### Calculated minimum direct gaps of crystals that contain molybdenum

Calculations with HSE06@PBE in GPAW 26.7.0 have given us the minimum direct gaps of 7 crystals that contain molybdenum, which are set out in the table below. All calculations start from structures that had previously been relaxed with PBEsol. Unlike the other columns, the mean atomic mass was not calculated but taken from the formula of each crystal.

| crystal | structure | mean atomic mass (u) | minimum direct gap (eV) |
|---|---|---|---|
| WMoO6 | P2_1/m | 47.0 | 1.81 |
| Ag6MoGeS8 | Pm | 67.0 | 1.82 |
| WMoO6 | P42_12 | 47.0 | 2.11 |
| MoTeO6 | P4mm | 39.9 | 3.05 |
| Na2HfMoO6 | R3 | 41.6 | 3.64 |
| SrMoSnO6 | P312 | 44.3 | 3.93 |
| Sr2CaMoO6 | Fm-3m | 40.7 | 3.98 |

The table suggests that a larger minimum direct gap goes, more often than not, with a lower mean atomic mass. Against this trend, SrMoSnO6 combines a larger minimum direct gap than MoTeO6 (3.93 eV versus 3.05 eV) with a mean atomic mass that is higher (44.3 u versus 39.9 u). Although the minimum direct gap of WMoO6 (P2_1/m) (1.81 eV) is very close to that of Ag6MoGeS8 (1.82 eV), the two differ clearly in mean atomic mass, with 47.0 u against 67.0 u.